### Minimum direct gap and ionisation energy of films that contain selenium

What follows is a table of minimum direct gap and ionisation energy for 9 films that contain selenium, computed with PBEsol in VASP.

| crystal | crystal structure | film | minimum direct gap (eV) | ionisation energy (eV) |
|---|---|---|---|---|
| KHgSe(001) | C2/m | 7.2 Å | 1.13 | 3.3 |
| Sb4Te5Se(010) | Cm | 4.2 Å | 1.25 | 4.9 |
| MgZn3SeS3(010) | Cm | 3.9 Å | 3.12 | 6.3 |
| MgZn3CdSe5(11-20) | R3m | 8.2 Å | 1.94 | 5.9 |
| Pb5TeSe4(100) | C2/m | 6.3 Å | 0.58 | 4.6 |
| Bi2TeSe(11-20) | R-3m | 4.7 Å | 0.29 | 4.5 |
| Pb5TeSe2S2(100) | I4mm | 4.3 Å | 1.53 | 4.8 |
| AlTlSeS(11-20) | R3m | 7.3 Å | 1.20 | 5.5 |
| Sn2SeS(100) | Pmn2_1 | 8.2 Å | 1.00 | 5.1 |

There is a tendency for a larger minimum direct gap to go with a higher ionisation energy. It is a tendency, not a strict rule. Compare KHgSe(001) with Pb5TeSe4(100): the minimum direct gap is 1.13 eV for KHgSe(001) and 0.58 eV for Pb5TeSe4(100), so KHgSe(001) has the larger minimum direct gap. Even so, its ionisation energy of 3.3 eV is lower than the 4.6 eV of Pb5TeSe4(100). The minimum direct gap ranges from 0.29 eV for Bi2TeSe(11-20) up to 3.12 eV for MgZn3SeS3(010).